Each row of the table is one of 9 crystals of space group P-6m2 that contain tin. The columns give transverse speed of sound, mean nearest-neighbour distance, formation energy and Young's modulus, calculated with PET-MAD-S 1.6 and the program UPET.

| crystal | transverse speed of sound (km/s) | mean nearest-neighbour distance (Å) | formation energy (eV/atom) | Young's modulus (GPa) |
|---|---|---|---|---|
| Ti4InSnC2 | 3.792 | 2.346 | -0.833 | 215.65 |
| Sc2AgSnN4 | 2.831 | 2.144 | -0.699 | 122.56 |
| Mg6AlSn | 2.679 | 3.087 | -0.058 | 52.85 |
| BaAlSn | 2.373 | 3.037 | -0.578 | 66.71 |
| KSnPBr2 | 1.959 | 2.778 | -0.820 | 36.09 |
| KSn2AsBr2 | 1.834 | 3.084 | -0.851 | 39.44 |
| InAg2Sn | 1.012 | 2.961 | 0.083 | 25.59 |
| GaAg2Sn | 0.933 | 2.841 | 0.121 | 21.47 |
| Ag2SnBi | 0.616 | 3.002 | 0.202 | 10.67 |

The Young's modulus and the formation energy are roughly opposed here. A higher Young's modulus generally comes with a lower formation energy. Sc2AgSnN4 and KSn2AsBr2 run against this tendency. Although Sc2AgSnN4 has the higher Young's modulus (122.56 GPa, compared with 39.44 GPa for KSn2AsBr2), its formation energy of -0.699 eV/atom is higher than the -0.851 eV/atom of KSn2AsBr2. Next, compare Mg6AlSn with KSnPBr2. This comparison also goes against the tendency. The Young's modulus is 52.85 GPa for Mg6AlSn and 36.09 GPa for KSnPBr2, so the Young's modulus of Mg6AlSn is higher. The formation energy is -0.058 eV/atom for Mg6AlSn and -0.820 eV/atom for KSnPBr2. Thus the formation energy of Mg6AlSn is higher than that of KSnPBr2. For Ag2SnBi the formation energy is 0.202 eV/atom, the highest value in the table. For KSn2AsBr2 it is -0.851 eV/atom, the lowest value. Some crystals here contain silver, namely 4 of them. Their formation energy averages -0.073 eV/atom. The rest average -0.628 eV/atom.